### Crystals of space group R3m: elastic constant C33, formation energy and transverse speed of sound

For 6 crystals of space group R3m, the elastic constant C33, formation energy and transverse speed of sound were calculated with LDA using CP2K 2026.2 and are given below.

| crystal | C33 (GPa) | formation energy (eV/atom) | transverse speed of sound (km/s) |
|---|---|---|---|
| ScZnInO4 | 243.4 | -2.453 | 3.2 |
| Si5Ge3Sn2 | 145.2 | 0.110 | 2.9 |
| Al7AsP6 | 170.3 | -0.614 | 4.3 |
| Al2Ga2Sb3As | 120.7 | -0.214 | 2.7 |
| Al3GaBiAs3 | 129.7 | -0.280 | 2.7 |
| GaAlAs2 | 151.0 | -0.221 | 3.1 |

In most cases, the elastic constant C33 is lower where the formation energy is higher. The tendency is not followed by Si5Ge3Sn2 and Al2Ga2Sb3As. Although the formation energy of Si5Ge3Sn2 is higher (0.110 eV/atom against -0.214 eV/atom), its elastic constant C33 is higher than that of Al2Ga2Sb3As (145.2 GPa against 120.7 GPa). Values of formation energy extend from -2.453 eV/atom, calculated for ScZnInO4, up to 0.110 eV/atom, calculated for Si5Ge3Sn2.